# Calculated volume per atom and density of crystals of two elements

The table below holds the volume per atom and density of 16 crystals of two elements, obtained from PBE calculations performed in VASP. The mean atomic mass requires no calculation, as the formula determines it.

```
crystal	mean atomic mass (u)	volume per atom (Å³)	density (g/cm³)
AuRe2 (I4/mmm)	189.80	15.98	19.7
WMo3 (I4/mmm)	117.92	16.23	12.1
Al3Ir2 (Fmmm)	93.08	20.34	7.6
Cu3Sn2 (P6/mmm)	85.61	20.80	6.8
Ag3S2 (P-3m1)	77.55	19.51	6.6
BeSn3 (Cu3Au type)	91.29	23.49	6.5
La4H (C2/m)	111.33	30.71	6.0
LiSn2 (P2/c)	81.45	24.66	5.5
CrI (P6/mmm)	89.45	35.69	4.2
Si4Se3 (P6/mmm)	49.89	20.22	4.1
Be5Te (P321)	28.78	12.06	4.0
Be3Te (R3m)	38.66	18.04	3.6
Mg2C (antifluorite)	20.21	13.53	2.5
Mg4Se (I-43m)	35.24	26.39	2.2
BeS (P6_3/mmc)	20.54	17.72	1.9
MgBe3 (R3m)	12.84	15.47	1.4
```

- The density spans from 1.4 g/cm³ for MgBe3 to 19.7 g/cm³ for AuRe2.
- A higher density mostly goes with a higher mean atomic mass.
- The trend does not hold for Cu3Sn2 and La4H. Although the density of Cu3Sn2 is higher (6.8 g/cm³ versus 6.0 g/cm³), its mean atomic mass, 85.61 u, is lower than that of La4H, 111.33 u.
- Density is mean atomic mass divided by volume per atom. For La4H, the volume per atom of 30.71 Å³, against 20.80 Å³ for Cu3Sn2, more than offsets its heavier atoms, making it the less dense crystal.
- Crystals that contain magnesium, 3 in number, average 2.0 g/cm³ in density, while the rest average 6.8 g/cm³.